**Results for crystals that contain arsenic: mean nearest-neighbour distance and band gap**

The calculations used HISS+SOC as implemented in the unnamed code. They were carried out for 12 crystals that contain arsenic. The table gives the resulting mean nearest-neighbour distance and band gap.

| crystal | mean nearest-neighbour distance (Å) | band gap (eV) |
|---|---|---|
| MgAs2O6 (C2/m) | 1.6977 | 6.00 |
| Al5As4P (Imm2) | 2.4163 | 2.27 |
| Ga5As4P (Imm2) | 2.4060 | 2.02 |
| Al3Ga2InAs6 (P3m1) | 2.4637 | 1.45 |
| AlIn3As4 (P3m1) | 2.5549 | 1.14 |
| In5As4P (Imm2) | 2.5912 | 0.88 |
| Al5Ga3Sb4As4 (Cm) | 2.5116 | 0.81 |
| Al5In3Sb4As4 (Cm) | 2.5372 | 0.79 |
| Al5GaIn2Sb4As4 (P1) | 2.5275 | 0.78 |
| Al5Ga2InSb4As4 (P1) | 2.5198 | 0.75 |
| Al4In2Sb4AsP (Cm) | 2.5934 | 0.44 |
| NbAs (I4_1md) | 2.5978 | 0.00 |

The mean nearest-neighbour distance ranges from 1.6977 Å for MgAs2O6 to 2.5978 Å for NbAs. In most pairs of crystals, the one with the larger mean nearest-neighbour distance has the smaller band gap. In5As4P does not fit this pattern when set beside Al5Ga2InSb4As4. Its mean nearest-neighbour distance is larger, 2.5912 Å against 2.5198 Å. Its band gap is larger, 0.88 eV against 0.75 eV. The series Al5As4P 2.4163 Å, Ga5As4P 2.4060 Å, In5As4P 2.5912 Å follows one group of the periodic table downward. The mean nearest-neighbour distance shows no steady trend along it.